# The Fermi velocity, density of states near the Fermi level and volume per atom of crystals that contain palladium

The table below lists the Fermi velocity, density of states near the Fermi level and volume per atom of 10 crystals that contain palladium, which we calculate with optB88-vdW in SIESTA. The mean atomic mass in the table is not a result of the calculations but follows from the formula.

| crystal | mean Fermi velocity (×10⁵ m/s) | mean atomic mass (u) | DOS within 0.2 eV of the Fermi level (states/eV per atom) | volume per atom (Å³) |
|---|---|---|---|---|
| PdTe2 (CdI2 type) | 6.60 | 120.54 | 0.51 | 25.9 |
| PdPb2 (I4/mmm) | 7.34 | 173.61 | 0.62 | 25.5 |
| PdSe2 (CdI2 type) | 5.25 | 88.12 | 0.44 | 20.9 |
| Cd2Pd (I4/mmm) | 10.19 | 110.41 | 0.35 | 18.7 |
| MgAgPdSn (F-43m) | 10.21 | 89.33 | 0.27 | 18.5 |
| AgAu2Pd (F-43m) | 9.37 | 152.06 | 0.29 | 17.3 |
| MgCuPdSn (F-43m) | 10.89 | 78.25 | 0.25 | 16.9 |
| Ti2Pd (I4/mmm) | 3.96 | 67.38 | 0.67 | 16.1 |
| TiPd (CsCl type) | 3.46 | 77.14 | 1.61 | 15.9 |
| Li2GaPd (F-43m) | 8.41 | 47.51 | 0.37 | 14.4 |

TiPd has the highest density of states near the Fermi level in the table, 1.61 states/eV per atom, and MgCuPdSn has the lowest, 0.25 states/eV per atom. The table shows a general tendency for the density of states near the Fermi level to decrease as the Fermi velocity increases, although not in every case. Compared with PdSe2, PdPb2 has a higher Fermi velocity, 7.34 ×10⁵ m/s against 5.25 ×10⁵ m/s, but a density of states near the Fermi level that is higher, 0.62 states/eV per atom against 0.44 states/eV per atom.